**Fermi velocity, lattice parameter a and density of states near the Fermi level of crystals of the Cu3Au type from calculation**

Using VASP with HSE06, we calculated the Fermi velocity, lattice parameter a and density of states near the Fermi level of 8 crystals of the Cu3Au type, and the results are collected in the table.

\begin{tabular}{lrrr}
\hline
crystal & mean Fermi velocity (×10⁵ m/s) & a (Å) & DOS within 0.2 eV of the Fermi level (states/eV per atom) \\
\hline
CdAg3 & 16.2 & 4.1913 & 0.22 \\
Ag3Hg & 15.3 & 4.2088 & 0.22 \\
ZnAg3 & 15.1 & 4.0765 & 0.22 \\
InAg3 & 14.5 & 4.2106 & 0.25 \\
TiAl3 & 6.4 & 3.9544 & 0.46 \\
AlPd3 & 5.8 & 3.8752 & 0.44 \\
AlPt3 & 5.3 & 3.8796 & 0.51 \\
Ni3Sn & 3.5 & 3.6845 & 0.36 \\
\hline
\end{tabular}

The 3 crystals that contain aluminium have a mean density of states near the Fermi level of 0.47 states/eV per atom, the others one of 0.25 states/eV per atom. Crystals with a higher density of states near the Fermi level mostly have a lower Fermi velocity, though there are exceptions. Consider TiAl3 and Ni3Sn. Although the density of states near the Fermi level of TiAl3 is higher (0.46 states/eV per atom against 0.36 states/eV per atom), its Fermi velocity is higher: 6.4 ×10⁵ m/s against 3.5 ×10⁵ m/s.